**Calculated work function and density of states near the Fermi level of sheets that contain molybdenum**

The table lists work function and density of states near the Fermi level for 7 sheets that contain molybdenum, calculated with PBE in GPAW with local orbitals.

```
crystal	work function (eV)	DOS within 0.2 eV of the Fermi level (states/eV per atom)
ReMoSe4	4.258	0.48
ReMoTe4	4.276	0.36
ReMoS4	4.494	0.56
NbMoTe2Se2	5.051	0.81
PtMoS4	5.231	0.79
NbWMoS6	5.890	0.34
TaMoS4	5.997	0.44
```

In this table, work function and density of states near the Fermi level appear unrelated.